Cadmium-doped crystals and their change in volume per atom, density of states near the Fermi level and distance to the site's neighbours

We calculated the change in volume per atom, density of states near the Fermi level and distance to the site's neighbours of 10 cadmium-doped crystals with r2SCAN, using VASP. The results are given in the table.

```
crystal   crystal structure                      defect  change in volume (%)  DOS within 0.4 eV of the Fermi level (states/eV per atom)  mean distance to neighbours (Å)
Li5Tl2                 R-3m  Cd-doped, cell of 28 atoms                 -0.24                                                        0.3                           3.0737
GaIn3Te4                P-1  Cd-doped, cell of 32 atoms                 -0.52                                                        0.4                           3.0576
LaMgNi4               F-43m  Cd-doped, cell of 24 atoms                  0.56                                                        0.8                           2.9834
Al4RuMo                Cmmm  Cd-doped, cell of 36 atoms                  1.19                                                        0.8                           2.9213
Al                   I4/mmm  Cd-doped, cell of 36 atoms                  1.28                                                        0.4                           2.8836
In7Pt3                Im-3m  Cd-doped, cell of 40 atoms                 -0.12                                                        0.3                           2.8362
InPt7                 Fm-3m  Cd-doped, cell of 64 atoms                 -0.08                                                        1.1                           2.8199
Al2Pt          antifluorite  Cd-doped, cell of 24 atoms                  1.69                                                        0.4                           2.6767
Al3Pd2                P-3m1  Cd-doped, cell of 30 atoms                  1.60                                                        0.2                           2.6711
Cu3SbS4               I-42m  Cd-doped, cell of 32 atoms                  3.15                                                        0.3                           2.5236
```

The largest distance to the site's neighbours in the table is that of Cd-doped Li5Tl2, 3.0737 Å. The smallest is that of Cd-doped Cu3SbS4, 2.5236 Å. Where the change in volume per atom is larger, the distance to the site's neighbours is usually smaller. An exception is Cd-doped LaMgNi4. Its change in volume per atom is larger than that of Cd-doped In7Pt3 (0.56 % against -0.12 %), but its distance to the site's neighbours is larger: 2.9834 Å against 2.8362 Å. Cd-doped Al4RuMo and Cd-doped InPt7 are also an exception. Cd-doped Al4RuMo has the larger change in volume per atom (1.19 % against -0.08 %), yet its distance to the site's neighbours is larger (2.9213 Å against 2.8199 Å).